The following table gives calculated values of the distance to the site's neighbours and maximum gap near the Fermi level for 7 point defects in crystals that contain sulfur. All calculations were carried out with r2SCAN0 in the unnamed plane-wave code.

| crystal | crystal structure | defect | mean distance to neighbours (Å) | max. gap near the Fermi level (eV) |
|---|---|---|---|---|
| ZnS | P6_3mc | Hg-doped, cell of 32 atoms | 2.4966 | 4.05 |
| Cu2ZnSnS4 | I-4 | Ti-doped, cell of 40 atoms | 2.3507 | 1.35 |
| CdS | wurtzite | Ca-doped, cell of 36 atoms | 2.6827 | 3.27 |
| AlAgS2 | P3m1 | 25% Se | 2.4808 | 3.22 |
| CdCu2SiS4 | Pmn2_1 | Ge-doped, cell of 32 atoms | 2.2134 | 3.17 |
| Ag3SO4F | P-43m | Na-doped, cell of 36 atoms | 2.3921 | 3.77 |
| Cu2HgGeS4 | Pmn2_1 | Si-doped, cell of 32 atoms | 2.1366 | 2.29 |

The maximum gap near the Fermi level and the distance to the site's neighbours went largely together: a larger maximum gap near the Fermi level usually came with a larger distance to the site's neighbours. This did not hold for Hg-doped ZnS and Ca-doped CdS. The maximum gap near the Fermi level of Hg-doped ZnS was larger (4.05 eV against 3.27 eV), while its distance to the site's neighbours was smaller (2.4966 Å against 2.6827 Å). Of all the crystals listed, Ca-doped CdS had the largest distance to the site's neighbours and Si-doped Cu2HgGeS4 the smallest. Splitting the table into the 3 crystals that contain copper and the rest gave mean values of the distance to the site's neighbours of 2.2336 Å and 2.5130 Å, respectively.